I've put the surface energy and mean nearest-neighbour distance of 9 films that contain molybdenum into the table below. The figures come from EAM calculations run in LAMMPS.

| crystal | crystal structure | film | surface energy (J/m²) | mean nearest-neighbour distance (Å) |
|---|---|---|---|---|
| Ti3Co2Mo(110) | Fmm2 | 6.4 Å | 1.78 | 2.566 |
| Ti2Mo3(100) | C2/m | 6.3 Å | 1.69 | 2.662 |
| WMo4(110) | I4/m | 4.9 Å | 2.48 | 2.690 |
| TaW2Mo(001) | C2/c | 4.5 Å | 2.32 | 2.703 |
| FeMo2(11-20) | CdI2 type | 6.5 Å | 2.00 | 2.606 |
| CoMo2(101) | I4/mcm | 9.2 Å | 2.26 | 2.500 |
| W4Mo3(110) | I4/mmm | 4.4 Å | 2.39 | 2.681 |
| W2Mo(010) | Cmmm | 19.1 Å | 2.68 | 2.735 |
| TaMo4(0001) | R-3m | 9.1 Å | 2.65 | 2.684 |

There is a general tendency for the mean nearest-neighbour distance to be larger where the surface energy is higher. There are exceptions, such as CoMo2(101) compared with Ti2Mo3(100). The surface energy is higher for CoMo2(101), at 2.26 J/m² rather than 1.69 J/m², and yet the mean nearest-neighbour distance is smaller, at 2.500 Å rather than 2.662 Å. Of all the crystals here, W2Mo(010) has the highest surface energy (2.68 J/m²) and Ti2Mo3(100) the lowest (1.69 J/m²). Split the table into the 4 crystals that contain tungsten and the rest, and the mean surface energy is 2.47 J/m² in the first group and 2.08 J/m² in the second.